# Densities of states at the Fermi level for a set of crystals that contain barium

We calculated densities of states at the Fermi level for 7 crystals that contain barium. The method was LDA, and the program was VASP. The crystal structures were relaxed beforehand with PBE. Unlike the other columns, the mean atomic mass follows from the formula and was not calculated.

| crystal | mean atomic mass (u) | DOS at the Fermi level (states/eV per atom) |
|---|---|---|
| BaPd2As2 (I4/mmm) | 100 | 0.430 |
| BaNi2As2 (I4/mmm) | 81 | 0.772 |
| Ba2TiPbO6 (P4/mmm) | 63 | 0.026 |
| Ba2TiRuO6 (Fm-3m) | 52 | 0.387 |
| BaCo2As2 (I4/mmm) | 81 | 0.794 |
| RbBaFe4As4 (Cmmm) | 75 | 0.890 |
| BaZn2As2 (I4/mmm) | 84 | 0.047 |

No clear pattern links the mean atomic mass to the density of states at the Fermi level in this set. The density of states at the Fermi level ranges from 0.026 states/eV per atom for Ba2TiPbO6 to 0.890 states/eV per atom for RbBaFe4As4.